What follows is a table of 12 crystals that contain germanium. The volume per atom and density given for each were calculated in CP2K with rev-vdW-DF2.

```
crystal             volume per atom (Å³)  density (g/cm³)
Si2GeSn (P-4m2)                     25.0             4.10
InGe2SbTe5 (P3m1)                   31.0             6.06
Ge2SeS (Pm)                         22.7             4.69
GeSnO2 (P4/nmm)                     16.8             5.51
GeBiSbS4 (R3m)                      24.2             5.22
GePb5C4 (P3m1)                      22.4             8.59
GeSn6C5 (P3m1)                      18.6             6.28
Pt2Ge (P6_3/mmc)                    16.0            16.04
Ge3C (P3m1)                         17.9             5.34
Y2Re4SiGeC2 (Amm2)                  15.8            11.00
SiGe3 (P-4m2)                       23.0             4.44
Ge2Se3S (P3m1)                      22.6             5.07
```

As a broad tendency, the crystals with the higher density are those with the smaller volume per atom, but the tendency admits exceptions. Compare InGe2SbTe5 with Ge2SeS. The density is 6.06 g/cm³ for InGe2SbTe5 and 4.69 g/cm³ for Ge2SeS, so that of InGe2SbTe5 is higher. Even so, the volume per atom of InGe2SbTe5, 31.0 Å³, is larger than that of Ge2SeS, 22.7 Å³. One might expect InGe2SbTe5, with its larger volume per atom, to be the less dense crystal. It is the denser one because its mean atomic mass is 113.3 u, against 64.1 u for Ge2SeS, and density is this mass divided by the volume per atom.